### Results for crystals of space group P6_3mc: minimum optical phonon frequency and lattice parameter a

The table lists 10 crystals of space group P6_3mc with their minimum optical phonon frequency and lattice parameter a. All values were calculated with GFN1-xTB in tblite.

\begin{tabular}{lrr}
\hline
crystal & min. optical phonon at Γ (cm⁻¹) & a (Å) \\
\hline
GeC & 100.2 & 3.2703 \\
In3AsP2 & 23.2 & 4.2225 \\
WSeS & 23.4 & 3.2363 \\
Al3As2P & 37.3 & 3.9215 \\
In3As2P & 18.5 & 4.2468 \\
Ge3C & 44.8 & 3.7556 \\
SiSn & 26.2 & 4.2604 \\
SiGe3 & 43.7 & 4.0564 \\
TiC & -37.0 & 3.0630 \\
SiSn3 & 19.0 & 4.4297 \\
\hline
\end{tabular}

In this table, the minimum optical phonon frequency and the lattice parameter a show no clear relation. At the top of the range lies GeC, with a minimum optical phonon frequency of 100.2 cm⁻¹. At the bottom lies TiC, with -37.0 cm⁻¹.

Some frequencies in the table are listed as negative. These are imaginary frequencies by convention. They show that the structure is not stable in this form.